These 8 crystals that contain copper are listed with their density and mean nearest-neighbour distance, which we calculated with PBE+U in GPAW. Mean atomic mass is read off the composition, so it is not a result of the runs.

```json
[
  {"crystal": "GaCuSe2", "structure": "P6_3/mmc", "density (g/cm³)": 5.1, "mean nearest-neighbour distance (Å)": 2.38, "mean atomic mass (u)": 73},
  {"crystal": "CsCu3O2", "structure": "P-3m1", "density (g/cm³)": 4.4, "mean nearest-neighbour distance (Å)": 2.14, "mean atomic mass (u)": 59},
  {"crystal": "AlGaCu2O4", "structure": "P-3m1", "density (g/cm³)": 5.4, "mean nearest-neighbour distance (Å)": 1.91, "mean atomic mass (u)": 36},
  {"crystal": "AlCuSe2", "structure": "R-3m", "density (g/cm³)": 4.5, "mean nearest-neighbour distance (Å)": 2.37, "mean atomic mass (u)": 62},
  {"crystal": "NaCuO", "structure": "P4/mmm", "density (g/cm³)": 3.9, "mean nearest-neighbour distance (Å)": 2.04, "mean atomic mass (u)": 34},
  {"crystal": "AlCuO2", "structure": "R-3m", "density (g/cm³)": 4.9, "mean nearest-neighbour distance (Å)": 1.90, "mean atomic mass (u)": 31},
  {"crystal": "LuInCu2O4", "structure": "P-3m1", "density (g/cm³)": 6.8, "mean nearest-neighbour distance (Å)": 1.95, "mean atomic mass (u)": 60},
  {"crystal": "CuWO3", "structure": "cubic perovskite", "density (g/cm³)": 8.3, "mean nearest-neighbour distance (Å)": 2.11, "mean atomic mass (u)": 59}
]
```

The density spans from NaCuO, at 3.9 g/cm³, to CuWO3, at 8.3 g/cm³. Knowing the density here tells you little about the mean atomic mass.